Crystals of space group Pm: band gap, volume per atom, lattice parameter b and density

This brief covers 7 crystals of space group Pm. For each, it gives band gap, volume per atom, lattice parameter b and density. The values come from PBEsol+D3(BJ) calculations run in SIESTA 5.4.2.

| crystal | band gap (eV) | volume per atom (Å³) | b (Å) | density (g/cm³) |
|---|---|---|---|---|
| SiSn5N8 | 0.405 | 14.909 | 3.3367 | 5.837 |
| SbAs3 | 0.000 | 22.548 | 3.9140 | 6.380 |
| Ga4Sb2AsP | 0.252 | 24.486 | 4.1151 | 5.326 |
| Al4Sb2AsP | 0.534 | 24.834 | 4.1291 | 3.822 |
| Ga2In2TeSe3 | 0.231 | 27.200 | 3.9298 | 5.598 |
| In4Sb2AsP | 0.000 | 30.043 | 4.3950 | 5.587 |
| MgCd5Te6 | 1.110 | 33.390 | 4.5563 | 5.603 |

MgCd5Te6 has the largest lattice parameter b in the table: 4.5563 Å. SiSn5N8 has the smallest: 3.3367 Å. The trend is positive. A larger volume per atom usually comes with a larger lattice parameter b. The trend fails for Ga2In2TeSe3 and Ga4Sb2AsP. By volume per atom, Ga2In2TeSe3 is ahead: 27.200 Å³ against 24.486 Å³. By lattice parameter b, the result is smaller for Ga2In2TeSe3: 3.9298 Å against 4.1151 Å. Down one group: Al4Sb2AsP 4.1291 Å, Ga4Sb2AsP 4.1151 Å, In4Sb2AsP 4.3950 Å. The lattice parameter b does not change in one direction throughout.

These calculations do not show whether all of these crystals can be made. Some exist only on paper.